The mean nearest-neighbour distance and density shown for the following 10 crystals of four elements were obtained by calculation, with PET-OMat-S as the method and UPET as the code. The mean atomic mass is not a result of the calculations. It follows directly from the formula.

```
crystal,mean nearest-neighbour distance (Å),mean atomic mass (u),density (g/cm³)
NiAuPdGe (P3m1),2.5587,108.68,11.695
BaV2PbSe6 (P-6m2),2.7073,92.02,6.169
Zn4Hg4SeS7 (P3m1),2.4509,85.45,5.935
Si3Ge3Pb2C2 (R3m),2.2121,74.06,6.055
ScTaPb2O6 (P4/mmm),2.1602,73.63,8.877
Ta2Cu2P3Cl3 (Amm2),2.3942,68.83,6.285
ZrHf2SiO8 (P2),1.9262,50.36,6.531
ZrSi2SnC2 (P3m1),2.0534,48.35,5.042
Ti2TaNbO8 (Pm),1.9699,41.47,5.968
Ca2TiNbO6 (P4/mmm),2.1142,31.69,4.182
```

Crystals with a higher mean atomic mass tend to have a larger mean nearest-neighbour distance as well. The trend does not hold for ZrHf2SiO8 and Ca2TiNbO6. Although ZrHf2SiO8 has a higher mean atomic mass (50.36 u versus 31.69 u), its mean nearest-neighbour distance is smaller, at 1.9262 Å compared with 2.1142 Å.